Results for crystals that contain tantalum: densities of states near the Fermi level

This table holds calculated densities of states near the Fermi level for 6 crystals that contain tantalum. The calculations used PBEsol+SOC and were run in GPAW 26.7.0. The crystal structures used here had been relaxed beforehand with PBEsol. The mean atomic mass is fixed by the formula of each crystal, so it is not an output of the calculations.

```
crystal            DOS within 0.2 eV of the Fermi level (states/eV per atom)  mean atomic mass (u)
TaCo2Ir (P4/mmm)                                                       0.804                122.76
ScTaIn2As2 (F222)                                                      0.473                100.90
TiTaGe2 (Pmm2)                                                         0.461                 93.52
TaNbC2 (P-6m2)                                                         0.435                 74.47
Ta2Nb2Si3Ge (Pm)                                                       0.402                 88.07
TaB2 (P6/mmm)                                                          0.322                 67.52
```

The mean atomic mass and the density of states near the Fermi level tend to move together in this set: crystals with a higher mean atomic mass usually have a higher density of states near the Fermi level. The tendency does not hold for Ta2Nb2Si3Ge and TaNbC2. With 88.07 u against 74.47 u, Ta2Nb2Si3Ge has the higher mean atomic mass, but its density of states near the Fermi level, 0.402 states/eV per atom, is lower than that of TaNbC2, 0.435 states/eV per atom. The highest density of states near the Fermi level in the table belongs to TaCo2Ir (0.804 states/eV per atom), the lowest to TaB2 (0.322 states/eV per atom).